# Results: density of states near the Fermi level and Fermi velocity of crystals that contain zinc

In the table, 9 crystals that contain zinc are listed together with their density of states near the Fermi level and Fermi velocity, obtained from rSCAN calculations performed in GPAW. The crystal structures used here had previously been relaxed with r2SCAN. The mean atomic mass listed for each crystal is fixed by its formula rather than computed.

| crystal | DOS within 0.2 eV of the Fermi level (states/eV per atom) | mean atomic mass (u) | mean Fermi velocity (×10⁵ m/s) |
|---|---|---|---|
| ZnSiN2 (P-6m2) | 0.260 | 30.4 | 5.158 |
| ZrTaZnPt (P4mm) | 0.853 | 133.2 | 4.097 |
| TaZn3 (Cu3Au type) | 0.303 | 94.3 | 6.109 |
| Zn2AsBr (R-3m) | 0.166 | 71.4 | 7.045 |
| Zn2AuGe (F-43m) | 0.449 | 100.1 | 10.001 |
| LiMg2Zn (Heusler) | 0.241 | 30.2 | 11.420 |
| HfTaZnPt (P4mm) | 0.817 | 155.0 | 4.088 |
| Zn2BiBr (R-3m) | 0.275 | 104.9 | 8.475 |
| Zn2Ge (antifluorite) | 0.178 | 67.8 | 10.475 |

A broad positive relation between mean atomic mass and density of states near the Fermi level is observed: a higher mean atomic mass mostly goes with a higher density of states near the Fermi level. A counterexample is Zn2AsBr, whose mean atomic mass (71.4 u) is higher than that of ZnSiN2 (30.4 u) but whose density of states near the Fermi level (0.166 states/eV per atom) is lower than the value for ZnSiN2 (0.260 states/eV per atom). Of the crystals listed, ZrTaZnPt has the highest density of states near the Fermi level, 0.853 states/eV per atom, and Zn2AsBr has the lowest density of states near the Fermi level, 0.166 states/eV per atom.